Overview of the volume per atom, formation energy and density of crystals that contain carbon

I computed the volume per atom, formation energy and density of 9 crystals that contain carbon at the LDA level with GPAW 26.7.0, and the table below summarizes the values.

\begin{tabular}{lrrrr}
\hline
crystal & structure & volume per atom (Å³) & formation energy (eV/atom) & density (g/cm³) \\
\hline
HfMoC & R3m & 13.6 & -0.438 & 11.67 \\
Nb3C2 & P-3m1 & 12.5 & -0.594 & 8.06 \\
NbVC & P2/m & 11.9 & -0.515 & 7.24 \\
Ti5TaSi2C4 & P-3m1 & 11.7 & -0.907 & 6.21 \\
SnC7 & P-43m & 7.8 & 1.299 & 5.42 \\
BaAl2C2 & P-3m1 & 14.8 & -0.008 & 4.84 \\
Si2Ge5C & P3m1 & 18.9 & 0.298 & 4.75 \\
ZrSiC2 & P6\_3mc & 12.8 & 0.024 & 4.65 \\
Si2GeC & P3m1 & 14.9 & 0.339 & 3.94 \\
\hline
\end{tabular}

In general, the density is lower where the formation energy is higher, though not in every case. For HfMoC and Ti5TaSi2C4, the trend is reversed: HfMoC has the higher formation energy of the two (-0.438 eV/atom and -0.907 eV/atom), but the density of HfMoC (11.67 g/cm³) is higher than that of Ti5TaSi2C4 (6.21 g/cm³).

I also find the tendency broken for SnC7 and ZrSiC2. Here SnC7 has a formation energy of 1.299 eV/atom and ZrSiC2 one of 0.024 eV/atom, so the formation energy of SnC7 is higher, but the density of SnC7 is higher, at 5.42 g/cm³ against 4.65 g/cm³. In this set, the formation energy is highest for SnC7 and lowest for Ti5TaSi2C4.